Here we turn to 7 films with (110) faces that contain phosphorus. Their electron affinity, ionisation energy and minimum direct gap, as listed in the table, come from calculations with r2SCAN performed in GPAW 26.7.0. The structures used here are those obtained from a preceding relaxation with PBEsol.

```
crystal,crystal structure,film,electron affinity (eV),ionisation energy (eV),minimum direct gap (eV)
GaP(110),zinc blende,15.4 Å,4.212,5.6,2.028
InP(110),zinc blende,14.5 Å,4.038,5.4,1.425
BP(110),zinc blende,11.2 Å,5.271,5.7,1.392
YInP2(110),–,"8 Å, Y at the surface",3.766,4.6,0.977
SrCaPBr(110),P4/mmm,9.2 Å,2.501,3.4,0.894
AlP(110),zinc blende,5.8 Å,5.161,5.8,0.801
Ga5Sb2P3(110),–,"10 Å, Sb at the surface",4.103,4.3,0.775
```

Within this set, AlP(110) shows the highest ionisation energy and SrCaPBr(110) the lowest. A higher ionisation energy generally goes along with a larger electron affinity in this table. A comparison of InP(110) with Ga5Sb2P3(110) runs the other way. With 5.4 eV against 4.3 eV, the ionisation energy of InP(110) is higher, while its electron affinity, 4.038 eV against 4.103 eV, is smaller.